For 13 crystals of two elements, the density of states near the Fermi level, elastic constant C11, elastic constant C13 and Debye temperature were calculated with HSE06 in the unnamed code and collected in the table below.

| crystal | DOS within 0.2 eV of the Fermi level (states/eV per atom) | C11 (GPa) | C13 (GPa) | elastic Debye temperature (K) |
|---|---|---|---|---|
| WGe2 (I4/mmm) | 0.1 | 383.73 | 94 | 497 |
| Al3Rh (P6_3/mmc) | 0.1 | 253.65 | 48 | 483 |
| TaCu2 (P6/mmm) | 0.2 | 313.77 | 86 | 365 |
| Lu2C (R-3m) | 0.3 | 199.58 | 22 | 275 |
| RhPb (NiAs type) | 0.3 | 156.03 | 99 | 221 |
| AuPb (NiAs type) | 0.3 | 77.22 | 51 | 126 |
| TaMo7 (P4/mmm) | 0.4 | 443.41 | 164 | 457 |
| Pt3Re (I4/mmm) | 0.5 | 478.44 | 250 | 364 |
| Nb2Ru (I4/mmm) | 0.6 | 338.15 | 155 | 358 |
| Pt4Mo (I4/m) | 0.6 | 432.83 | 236 | 332 |
| V2Co (I4/mcm) | 0.7 | 338.07 | 142 | 390 |
| CoMo2 (I4/mcm) | 0.7 | 473.09 | 189 | 487 |
| Mn2Al (I4/mmm) | 0.8 | 384.48 | 167 | 676 |

Crystals with a higher elastic constant C11 tended to have a higher elastic constant C13 as well. An exception was WGe2: its elastic constant C11 of 383.73 GPa was higher than the 338.07 GPa of V2Co, yet its elastic constant C13, 94 GPa, was lower than that of V2Co, 142 GPa. Another exception was found for Al3Rh and RhPb. Although Al3Rh had the higher elastic constant C11, at 253.65 GPa compared with 156.03 GPa for RhPb, its elastic constant C13 (48 GPa) was lower than that of RhPb (99 GPa). The elastic constant C13 ranged from 22 GPa for Lu2C to 250 GPa for Pt3Re.